This table contains 8 point defects in crystals that contain silver and their maximum shift of a host atom and outward shift of the neighbours, each calculated with EAM in LAMMPS 22 Jul 2025.

\begin{tabular}{lrrrr}
\hline
crystal & crystal structure & defect & max. shift of a host atom (Å) & mean outward shift of neighbours (Å) \\
\hline
Ti2Ag & I4/mmm & Ag-on-Ti antisite, cell of 27 atoms & 0.0 & 0.00 \\
Ag & P6\_3/mmc & Ag vacancy (site 1 of 2), cell of 35 atoms & 0.0 & -0.01 \\
Al6Ag & C2/m & Ag-on-Al antisite (next to 3 Ag and 9 Al), cell of 28 atoms & 0.0 & 0.00 \\
AgAu2 & P-3m1 & Au vacancy, cell of 26 atoms & 0.0 & -0.02 \\
Ag5Au & P-3m1 & Ag vacancy (site 2 of 3), cell of 23 atoms & 0.1 & -0.03 \\
Ag7Au & Pmm2 & Ag vacancy (site 1 of 7), cell of 31 atoms & 0.1 & -0.04 \\
AlCu6Ag7 & Pm & Cu vacancy (site 6 of 6), cell of 27 atoms & 0.1 & -0.02 \\
AlAg & Pmmn & Ag vacancy, −1.2\% biaxial strain in the (010) plane, cell of 31 atoms & 0.1 & -0.07 \\
\hline
\end{tabular}

Crystals with a larger outward shift of the neighbours tend to have a smaller maximum shift of a host atom.